For 9 crystals of space group P3m1 I calculated the formation energy, Poisson's ratio, elastic constant C12 and volume per atom with PET-OMAD-S, using UPET 0.3.1, and the following table sets out the results.

```json
[
  {"crystal": "AlGa5N6", "formation energy (eV/atom)": -0.756, "Poisson's ratio": 0.2646, "C12 (GPa)": 131.8, "volume per atom (Å³)": 11.231},
  {"crystal": "GaInAs2N4", "formation energy (eV/atom)": 0.358, "Poisson's ratio": 0.4412, "C12 (GPa)": 161.6, "volume per atom (Å³)": 13.661},
  {"crystal": "HgPd5", "formation energy (eV/atom)": -0.004, "Poisson's ratio": 0.4096, "C12 (GPa)": 159.5, "volume per atom (Å³)": 15.405},
  {"crystal": "GaAlAs2", "formation energy (eV/atom)": -0.365, "Poisson's ratio": 0.2766, "C12 (GPa)": 50.6, "volume per atom (Å³)": 22.829},
  {"crystal": "Ge11Pb", "formation energy (eV/atom)": 0.080, "Poisson's ratio": 0.2671, "C12 (GPa)": 36.5, "volume per atom (Å³)": 24.177},
  {"crystal": "BeCd2Se3", "formation energy (eV/atom)": -0.547, "Poisson's ratio": 0.3504, "C12 (GPa)": 40.1, "volume per atom (Å³)": 24.216},
  {"crystal": "Mg2Hg2SeS3", "formation energy (eV/atom)": -0.780, "Poisson's ratio": 0.3779, "C12 (GPa)": 49.8, "volume per atom (Å³)": 24.750},
  {"crystal": "Cd2Hg2SeS3", "formation energy (eV/atom)": -0.401, "Poisson's ratio": 0.3807, "C12 (GPa)": 49.4, "volume per atom (Å³)": 25.859},
  {"crystal": "Cd8Te3SeS4", "formation energy (eV/atom)": -0.490, "Poisson's ratio": 0.3815, "C12 (GPa)": 40.8, "volume per atom (Å³)": 28.507}
]
```

I find the highest elastic constant C12 for GaInAs2N4, at 161.6 GPa, and the lowest for Ge11Pb, at 36.5 GPa. As a rough rule, the larger the volume per atom, the lower the elastic constant C12, with some exceptions. Compare Cd2Hg2SeS3 and Ge11Pb. The volume per atom is 25.859 Å³ for Cd2Hg2SeS3 and 24.177 Å³ for Ge11Pb, the elastic constant C12 49.4 GPa and 36.5 GPa. Here the crystal with the larger volume per atom has the higher elastic constant C12, contrary to the trend. The mean elastic constant C12 is 45.0 GPa for the 4 crystals that contain selenium and 108.0 GPa for all others.